# Summary of change in volume per atom and maximum atomic spin moment for copper-doped crystals

This table holds calculated change in volume per atom and maximum atomic spin moment for 11 copper-doped crystals, obtained with r2SCAN in VASP 6.6.1.

```
crystal,crystal structure,defect,change in volume (%),max. spin moment of an atom (μB)
CdS,wurtzite,"Cu-doped, cell of 36 atoms",-1.97,0.36
ZrHfO4,I4_1/a,"Cu-doped, cell of 24 atoms",-1.04,0.37
SiS2,I-42d,"Cu-doped, cell of 24 atoms",-0.23,0.16
MgZn2O3,P3m1,"Cu-doped, cell of 24 atoms",-0.19,0.62
Cr2CoO4,spinel,"Cu-doped, cell of 28 atoms",-0.14,2.83
ZnGeO3,R-3,"Cu-doped, cell of 40 atoms",-0.12,0.67
MgO,rock salt,"Cu-doped, cell of 32 atoms",0.17,0.64
Sr2MgSO6,Fm-3m,"Cu-doped, cell of 40 atoms",0.51,0.57
Cs2MgZnF6,Fm-3m,"Cu-doped, cell of 40 atoms",0.69,0.78
Al2O3,R-3c,"Cu-doped, cell of 40 atoms",0.77,0.97
BeCo,CsCl type,"Cu-doped, cell of 32 atoms",2.78,0.79
```

For change in volume per atom, the extremes were Cu-doped BeCo at 2.78 % and Cu-doped CdS at -1.97 %. As a tendency, crystals with a larger change in volume per atom also showed a larger maximum atomic spin moment. One exception was Cu-doped Sr2MgSO6: its change in volume per atom was larger than that of Cu-doped Cr2CoO4 (0.51 % against -0.14 %), yet its maximum atomic spin moment was smaller (0.57 μB against 2.83 μB).